### Density and volume per atom in a set of elemental crystals

Below are the density and volume per atom of 12 elemental crystals. All values were calculated with B3LYP in VASP 6.6.1.

| crystal | structure | density (g/cm³) | volume per atom (Å³) |
|---|---|---|---|
| Sb | Pm-3m | 6.69 | 30.22 |
| Ga | Pm-3m | 5.51 | 21.00 |
| Pd | hcp | 11.21 | 15.77 |
| Ge | Pm-3m | 5.75 | 20.99 |
| Ag | fcc | 9.29 | 19.28 |
| Au | bcc | 17.25 | 18.96 |
| B | Pm-3m | 2.67 | 6.73 |
| Sb | P2_1/m | 6.13 | 32.98 |
| Zn | bcc | 6.64 | 16.36 |
| Si | diamond | 2.25 | 20.70 |
| Hf | bcc | 13.25 | 22.37 |
| Ti | bcc | 4.59 | 17.33 |

Among these crystals, the density is highest for Au (17.25 g/cm³) and lowest for Si (2.25 g/cm³). For these crystals, knowing the volume per atom says little about the density. To obtain the density in g/cm³, the mean atomic mass in u is divided by the volume per atom in Å³, and the result is multiplied by 1.6605. Ag and Au have nearly the same volume per atom (19.28 Å³ and 18.96 Å³) but clearly different densities (9.29 g/cm³ and 17.25 g/cm³).